# Calculated volume per atom, effective electron mass, band gap and effective hole mass of crystals that contain oxygen

This memo reports the volume per atom, effective electron mass, band gap and effective hole mass of 9 crystals that contain oxygen. All values were calculated with r2SCAN+D3(BJ) using the unnamed code. The calculations say nothing about whether these crystals can be made, and some of them have so far existed only on paper.

<table>
<tr><th>crystal</th><th>volume per atom (Å³)</th><th>electron mass (mₑ)</th><th>band gap (eV)</th><th>hole mass (mₑ)</th></tr>
<tr><td>MgP2O6 (C2/m)</td><td>10.95</td><td>0.47</td><td>5.9</td><td>2.031</td></tr>
<tr><td>BSbO4 (I4_1/amd)</td><td>8.92</td><td>0.30</td><td>2.5</td><td>1.754</td></tr>
<tr><td>LaScAl2O6 (P-3m1)</td><td>11.74</td><td>2.30</td><td>4.0</td><td>1.727</td></tr>
<tr><td>LaScO3 (P-6m2)</td><td>18.51</td><td>0.55</td><td>2.0</td><td>1.541</td></tr>
<tr><td>MgTiZnSnO6 (R3)</td><td>10.74</td><td>1.13</td><td>3.3</td><td>1.510</td></tr>
<tr><td>Hf2SiGeO8 (I-4)</td><td>9.96</td><td>1.52</td><td>5.3</td><td>1.479</td></tr>
<tr><td>BaSrZn2S2O2 (Amm2)</td><td>18.24</td><td>0.43</td><td>2.8</td><td>0.713</td></tr>
<tr><td>Ge2As2O (Cmc2_1)</td><td>20.86</td><td>0.31</td><td>0.9</td><td>0.480</td></tr>
<tr><td>Zn3CdS2O2 (Amm2)</td><td>16.99</td><td>0.19</td><td>1.4</td><td>0.467</td></tr>
</table>

At 5.9 eV, the band gap of MgP2O6 is the largest in this set. That of Ge2As2O, at 0.9 eV, is the smallest. As a rule, though not without exceptions, the crystals with the larger effective electron mass are also those with the larger band gap. One exception is LaScAl2O6, compared with MgP2O6. Although the effective electron mass of LaScAl2O6 is larger (2.30 mₑ against 0.47 mₑ), its band gap (4.0 eV) is smaller than that of MgP2O6 (5.9 eV). A further exception concerns LaScO3 and BaSrZn2S2O2: LaScO3 has the larger effective electron mass (0.55 mₑ against 0.43 mₑ), yet its band gap (2.0 eV) is smaller than that of BaSrZn2S2O2 (2.8 eV).